**Films that contain oxygen: ionisation energy, electron affinity and band gap**

The table lists the ionisation energy, electron affinity and band gap of 8 films that contain oxygen, calculated with PBEsol in SIESTA 5.4.2. Structural relaxation had been done earlier with LDA, and those structures were used as input.

| crystal | crystal structure | film | ionisation energy (eV) | electron affinity (eV) | band gap (eV) |
|---|---|---|---|---|---|
| ZrSiO4(110) | I4_1/amd | 7.0 Å | 7.661 | 3.42 | 4.239 |
| LiNbO3(11-20) | R3c | 7.6 Å | 7.008 | 4.39 | 2.622 |
| TaNbO5(100) | Pmn2_1 | 9.5 Å | 5.903 | 3.96 | 1.944 |
| HfSiO4(110) | I4_1/amd | 9.2 Å | 7.783 | 3.22 | 4.561 |
| Al2O3(001) | C2/m | 10.9 Å | 6.684 | 3.79 | 2.891 |
| LaTaO4(001) | P2_1/c | 3.8 Å | 5.828 | 1.55 | 4.275 |
| NaNbO3(11-20) | R3c | 8.1 Å | 6.936 | 4.16 | 2.779 |
| Au4S3O3(100) | C2 | 12.9 Å | 5.791 | 5.58 | 0.212 |

Band gap and electron affinity tended to move in opposite directions: where the band gap was larger, the electron affinity was mostly smaller. One exception was LiNbO3(11-20): its band gap was larger than that of TaNbO5(100) (2.622 eV against 1.944 eV), yet its electron affinity was larger (4.39 eV against 3.96 eV). Although ZrSiO4(110) and LaTaO4(001) were nearly matched in band gap (4.239 eV against 4.275 eV), the electron affinity came out at 3.42 eV for ZrSiO4(110) and 1.55 eV for LaTaO4(001).